Table of maximum atomic spin moment and density for crystals that contain manganese

Below are the maximum atomic spin moment and density of 14 crystals that contain manganese, all computed with r2SCAN using the unnamed plane-wave code.

\begin{tabular}{lrr}
\hline
crystal & max. spin moment of an atom (μB) & density (g/cm³) \\
\hline
Li2V2MnFeO8 (C2/m) & 4.046 & 3.837 \\
ZrMnF6 (Fm-3m) & 4.254 & 3.096 \\
MnZn5O6 (Cm) & 3.962 & 5.488 \\
Mn2FeCo2Ni2Cu (P4mm) & 3.463 & 8.289 \\
Mn3AlNi4 (Im-3m) & 3.766 & 7.201 \\
BaCaMn2O6 (P4/mmm) & 2.476 & 5.698 \\
Mn2AlCo (F-43m) & 3.664 & 6.311 \\
Mn2Fe2Ni7Pt5 (P2) & 3.814 & 13.082 \\
MnS (I-4m2) & 4.128 & 3.392 \\
Ba3Nb2MnO9 (P-3m1) & 4.169 & 6.291 \\
MnF2 (P4\_2/mnm) & 4.216 & 3.956 \\
MnIr (P4/mmm) & 3.437 & 15.022 \\
LiVMnO4 (Cmcm) & 4.078 & 3.762 \\
MnPt (P4/mmm) & 4.027 & 14.056 \\
\hline
\end{tabular}

A higher density tends to go with a smaller maximum atomic spin moment. Compare MnPt and BaCaMn2O6: the density of MnPt is higher (14.056 g/cm³ against 5.698 g/cm³), but its maximum atomic spin moment is larger (4.027 μB against 2.476 μB). Ba3Nb2MnO9 also deviates. Its density of 6.291 g/cm³ is higher than the 3.837 g/cm³ of Li2V2MnFeO8, but its maximum atomic spin moment of 4.169 μB is larger than the 4.046 μB of Li2V2MnFeO8. At 4.254 μB, the maximum atomic spin moment of ZrMnF6 is the largest in the table. At 2.476 μB, that of BaCaMn2O6 is the smallest.